Listed here are the substitution energy and change in volume per atom of 7 lead-doped crystals that contain phosphorus, as obtained from r2SCAN calculations run in the unnamed plane-wave code.

\begin{tabular}{lrrrr}
\hline
crystal & crystal structure & defect & substitution energy (eV) & change in volume (\%) \\
\hline
ZrP2S6 & P4\_2/m & Pb-doped, cell of 36 atoms & 2.59 & 6.457 \\
Cu3PSe4 & Pmn2\_1 & Pb-doped, cell of 32 atoms & 0.79 & 4.502 \\
BaCuSi2P3 & P2\_1/m & Pb-doped, cell of 28 atoms & 1.61 & 3.792 \\
GaP & wurtzite & Pb-doped, cell of 36 atoms & 2.45 & 2.513 \\
Ga2InAs2P & P3m1 & Pb-doped, cell of 24 atoms & 1.64 & 2.088 \\
MgPt5P & P4/mmm & Pb-doped, cell of 28 atoms & 2.30 & 1.876 \\
In5As3P2 & Imm2 & Pb-doped, cell of 30 atoms & 1.48 & 1.672 \\
\hline
\end{tabular}

The largest change in volume per atom in the table belongs to Pb-doped ZrP2S6, at 6.457 %. The smallest belongs to Pb-doped In5As3P2, at 1.672 %. For this set of crystals, the substitution energy and the change in volume per atom appear to vary independently of each other.

All defects considered here are neutral. Their energies refer to atoms exchanged with the pure elements.